### Computed density and volume per atom across crystals of two elements

Calculations with PET-OMat-S in UPET 0.3.1 gave the density and volume per atom shown here. The set covers 15 crystals of two elements. The mean atomic mass is not a calculated result. It follows from the formula.

| crystal | structure | mean atomic mass (u) | density (g/cm³) | volume per atom (Å³) |
|---|---|---|---|---|
| PtRu | P4/mmm | 148.1 | 16.792 | 14.6 |
| TiTa3 | Fm-3m | 147.7 | 13.642 | 18.0 |
| YHg | R-3m | 144.7 | 8.553 | 28.1 |
| LaI3 | P6_3/m | 129.9 | 5.210 | 41.4 |
| MgPb | R-3m | 115.8 | 7.133 | 26.9 |
| Zn3Cd | I4/mmm | 77.1 | 7.442 | 17.2 |
| La2S3 | P-3m1 | 74.8 | 4.621 | 26.9 |
| ReO2 | rutile | 72.7 | 10.947 | 11.0 |
| FeAs | Pnma | 65.4 | 8.124 | 13.4 |
| Fe3Ge | P6_3/mmc | 60.0 | 8.347 | 11.9 |
| SnO2 | P6_322 | 50.2 | 3.376 | 24.7 |
| Al5Ni | C2/m | 32.3 | 3.598 | 14.9 |
| TiO2 | P6_422 | 26.6 | 2.184 | 20.2 |
| CaC2 | C2/m | 21.4 | 2.168 | 16.4 |
| Li2Mg | Cmcm | 12.7 | 1.039 | 20.3 |

In most cases, where the mean atomic mass is higher, the density is higher. The trend fails for LaI3 against ReO2. Mean atomic mass: 129.9 u and 72.7 u. Density: 5.210 g/cm³ and 10.947 g/cm³. The density of LaI3 is lower despite the higher mean atomic mass. Why LaI3 is less dense than ReO2: its atoms take up more room. The volumes per atom are 41.4 Å³ and 11.0 Å³. This is enough to offset the heavier atoms of LaI3. MgPb and Fe3Ge are another exception. MgPb has the higher mean atomic mass, 115.8 u against 60.0 u. Yet its density is lower, 7.133 g/cm³ against 8.347 g/cm³. The volume per atom is 26.9 Å³ for MgPb and 11.9 Å³ for Fe3Ge. The extra room outweighs the heavier atoms. That is why MgPb is the less dense crystal.